For 7 tellurium-doped crystals, the change in volume per atom and distance to the site's neighbours were calculated with PBEsol using the unnamed code, and the results are given in the following table.

| crystal | crystal structure | defect | change in volume (%) | mean distance to neighbours (Å) |
|---|---|---|---|---|
| GdBi2ClO4 | P4/mmm | Te-doped, cell of 32 atoms | 2.166 | 3.602 |
| Bi4SeS | P-3m1 | Te-doped, cell of 36 atoms | 1.019 | 3.094 |
| Cd3As2 | P4_2/nmc | Te-doped, cell of 40 atoms | 1.767 | 2.998 |
| InP | rock salt | Te-doped, cell of 54 atoms | 1.407 | 2.923 |
| LiInSe2 | I4_1/amd | Te-doped, cell of 32 atoms | 1.682 | 2.900 |
| Ga6Sb3As2P | Cm | Te-doped, cell of 24 atoms | 1.294 | 2.721 |
| WP2 | Cmc2_1 | Te-doped, cell of 36 atoms | 1.921 | 2.391 |

The largest distance to the site's neighbours in the table was that of Te-doped GdBi2ClO4 (3.602 Å), and the smallest was that of Te-doped WP2 (2.391 Å). The distance to the site's neighbours and the change in volume per atom did not appear to be related in any clear way for these crystals. Splitting the table gave a mean distance to the site's neighbours of 2.678 Å for the 3 crystals that contain phosphorus and of 3.148 Å for the others.